Below are 14 hydrogen interstitials. For each, defect formation energy and maximum shift of a host atom were calculated with SevenNet-l3i5, using SevenNet 0.13.0.

| crystal | crystal structure | defect | defect formation energy (eV) | max. shift of a host atom (Å) |
|---|---|---|---|---|
| NaGaO2 | R-3m | H interstitial, cell of 29 atoms | 1.632 | 0.295 |
| TiVCN | R3m | H interstitial, cell of 29 atoms | 1.308 | 0.189 |
| Si3N4 | I-43d | H interstitial, cell of 29 atoms | 1.284 | 0.103 |
| ZnS | zinc blende | H interstitial, cell of 33 atoms | 1.069 | 0.545 |
| PbSe | rock salt | H interstitial, cell of 33 atoms | 1.039 | 0.194 |
| Ge | P6_3/mmc | H interstitial, cell of 37 atoms | 0.816 | 0.406 |
| Ga4As3P | P-43m | H interstitial, cell of 33 atoms | 0.803 | 0.509 |
| Al2Cu | I4/mcm | H interstitial, cell of 25 atoms | 0.732 | 0.279 |
| PdTe2 | CdI2 type | H interstitial, cell of 28 atoms | 0.680 | 0.376 |
| AlIn3O6 | R3 | H interstitial, cell of 41 atoms | 0.610 | 0.261 |
| W2B | I4/mcm | H interstitial, cell of 25 atoms | 0.511 | 0.084 |
| YRh2 | cubic Laves | H interstitial, cell of 25 atoms | -0.087 | 0.158 |
| Ge5C | I-4m2 | H interstitial, cell of 31 atoms | -0.256 | 1.007 |
| Zr | fcc | H interstitial, cell of 28 atoms | -0.346 | 0.001 |

The defect formation energy and the maximum shift of a host atom show no clear relation in this table.

All defects are neutral. Energies refer to exchange of atoms with the pure elements.